# Maximum atomic spin moment, density of states near the Fermi level and degree of spin polarisation near the Fermi level for a set of crystals that contain iron

The table lists the maximum atomic spin moment, density of states near the Fermi level and degree of spin polarisation near the Fermi level of 12 crystals that contain iron, calculated with PBE in VASP.

| crystal | structure | max. spin moment of an atom (μB) | DOS within 0.2 eV of the Fermi level (states/eV per atom) | degree of spin polarisation (%) |
|---|---|---|---|---|
| La2CrFeO6 | Fm-3m | 3.798 | 0.53 | 23.11 |
| Mn3FeNi4 | Cmmm | 3.490 | 0.80 | 59.81 |
| FeNi6Os | C2/m | 2.914 | 1.14 | 17.60 |
| FeNi4Au2 | R-3m | 2.827 | 1.42 | 75.01 |
| Fe3Co2 | P4/mmm | 2.785 | 0.57 | 39.48 |
| FeNi2Pt | P-6m2 | 2.685 | 1.06 | 63.98 |
| Fe5Ni | P-3m1 | 2.556 | 1.05 | 60.91 |
| ErFeNiSi2 | I-4m2 | 2.550 | 2.14 | 73.49 |
| Fe3Sb | Cu3Au type | 2.533 | 0.87 | 43.04 |
| SrZrFe2O6 | P4/mmm | 2.391 | 0.54 | 64.82 |
| Fe3NiC4 | Cm | 1.948 | 0.59 | 23.76 |
| FePb2 | rutile | 1.651 | 1.07 | 59.29 |

La2CrFeO6 has the largest maximum atomic spin moment, 3.798 μB, and FePb2 the smallest, 1.651 μB. In this table, degree of spin polarisation near the Fermi level and maximum atomic spin moment show no clear relation.